## The band gap, Debye temperature, bulk modulus and maximum zone-centre phonon frequency without LO shift of crystals of space group Cmc2_1

The table lists the band gap, Debye temperature, bulk modulus and maximum zone-centre phonon frequency without LO shift of 14 crystals of space group Cmc2_1. All values were calculated with PBEsol in the unnamed plane-wave code.

| crystal | band gap (eV) | elastic Debye temperature (K) | bulk modulus (GPa) | max. phonon at Γ, no LO shift (cm⁻¹) |
|---|---|---|---|---|
| YTaO4 | 3.61 | 444.6 | 108.34 | 883.81 |
| LuTaO4 | 3.54 | 378.7 | 107.23 | 910.64 |
| LaTaO4 | 3.38 | 415.2 | 132.78 | 816.74 |
| Mg2AsN3 | 2.61 | 622.5 | 135.09 | 819.28 |
| Ti2N2O | 2.12 | 415.3 | 103.27 | 869.71 |
| Al3P2N | 1.81 | 603.0 | 114.22 | 627.84 |
| Ga2BP3 | 1.04 | 548.1 | 106.43 | 702.23 |
| InB2N3 | 0.83 | 827.0 | 263.37 | 1034.55 |
| Sr2ZnAsP | 0.53 | 291.4 | 49.82 | 259.89 |
| Ag2SiTe3 | 0.46 | 176.4 | 49.45 | 359.69 |
| MoP2 | 0.00 | 639.9 | 190.72 | 530.24 |
| In3As2P | 0.00 | 249.2 | 58.08 | 315.04 |
| CdHg2Se2S | 0.00 | 160.0 | 54.10 | 271.46 |
| TaNbN2 | 0.00 | 680.4 | 350.24 | 583.86 |

The maximum zone-centre phonon frequency without LO shift and the band gap tend to rise together. Where the maximum zone-centre phonon frequency without LO shift is higher, the band gap is mostly larger too. InB2N3 does not fit the pattern when set beside LaTaO4. Its maximum zone-centre phonon frequency without LO shift is higher (1034.55 cm⁻¹ against 816.74 cm⁻¹). Its band gap is smaller (0.83 eV against 3.38 eV). YTaO4 and Ti2N2O have nearly the same maximum zone-centre phonon frequency without LO shift, 883.81 cm⁻¹ and 869.71 cm⁻¹. Their band gap differs clearly, 3.61 eV against 2.12 eV. Among the crystals, 4 contain oxygen. Their mean band gap is 3.16 eV, against 0.73 eV for the rest.